Crystals that contain niobium, calculated mean nearest-neighbour distance, maximum zone-centre phonon frequency without LO shift and formation energy

This page collects calculated mean nearest-neighbour distance, maximum zone-centre phonon frequency without LO shift and formation energy for 14 crystals that contain niobium. The calculations were carried out in CP2K at the optB88-vdW level.

| crystal | structure | mean nearest-neighbour distance (Å) | max. phonon at Γ, no LO shift (cm⁻¹) | formation energy (eV/atom) |
|---|---|---|---|---|
| HfTiNbN3 | P3m1 | 2.1790 | 550.49 | −1.80 |
| NbMoN2 | P-6m2 | 2.2136 | 563.11 | −0.92 |
| NbN | NiAs type | 2.2189 | 585.49 | −1.26 |
| TaNbC2 | P-6m2 | 2.2396 | 730.32 | −0.61 |
| NbGaSe2S2 | Pm | 2.4248 | 357.74 | −0.74 |
| NbWSeS3 | P3m1 | 2.4776 | 408.33 | −1.05 |
| NbWSe2S2 | P3m1 | 2.5022 | 389.73 | −0.94 |
| NbSnS4 | P-3m1 | 2.5582 | 357.95 | −0.80 |
| NbSnS4 | P-6m2 | 2.5726 | 364.20 | −0.70 |
| NbSi | Cmmm | 2.6081 | 382.71 | −0.21 |
| NbWTe2Se2 | P3m1 | 2.6683 | 276.64 | −0.41 |
| NbZn2 | cubic Laves | 2.6725 | 330.04 | −0.13 |
| NbMo | CsCl type | 2.8032 | 245.36 | −0.13 |
| NbAu2 | I4/mmm | 2.8636 | 184.96 | −0.07 |

- A tendency can be seen for the maximum zone-centre phonon frequency without LO shift to be lower in crystals whose mean nearest-neighbour distance is larger.
- TaNbC2 and HfTiNbN3 go against this. Although the mean nearest-neighbour distance of TaNbC2 (2.2396 Å) is larger than that of HfTiNbN3 (2.1790 Å), a higher maximum zone-centre phonon frequency without LO shift is obtained for TaNbC2: 730.32 cm⁻¹ against 550.49 cm⁻¹.
- The highest maximum zone-centre phonon frequency without LO shift in the table is found for TaNbC2 (730.32 cm⁻¹), the lowest for NbAu2 (184.96 cm⁻¹).